Listed here are 9 point defects in crystals that contain sulfur with their distance to the site's neighbours and maximum gap near the Fermi level. I obtained every value from r2SCAN+D3(BJ) calculations run in VASP 6.6.1.

```
crystal	crystal structure	defect	mean distance to neighbours (Å)	max. gap near the Fermi level (eV)
TiZnAs2S8	C2	6.25% P	2.088	1.20
CuBiSCl2	Cmcm	16.7% Zn	2.354	0.56
Mo4Se5S3	Cm	10% P	2.395	0.39
SiS2	P2_1/c	Sn-doped, cell of 36 atoms	2.396	3.10
GaS	P6_3/mmc	Se-doped, cell of 32 atoms	2.425	1.87
PtSn2S6	C2/m	P-doped, cell of 27 atoms	2.490	0.98
Ga3In5Se5S3	Cm	20% Cd	2.571	0.43
As2S3	C2/m	8.33% Sn	2.631	0.89
Sn3Se4S2	Cm	I-doped, cell of 27 atoms	3.049	1.00
```

I-doped Sn3Se4S2 has the largest distance to the site's neighbours in the table, at 3.049 Å, and TiZnAs2S8 with 6.25% P the smallest, at 2.088 Å. There is no evident tendency linking distance to the site's neighbours and maximum gap near the Fermi level among these entries. Averaged over the 3 crystals that contain selenium, the distance to the site's neighbours is 2.672 Å. For the rest it is 2.397 Å. With distance to the site's neighbours values of 2.396 Å and 2.425 Å, Sn-doped SiS2 and Se-doped GaS are almost equal in this respect, yet their maximum gap near the Fermi level differs clearly: 3.10 eV against 1.87 eV.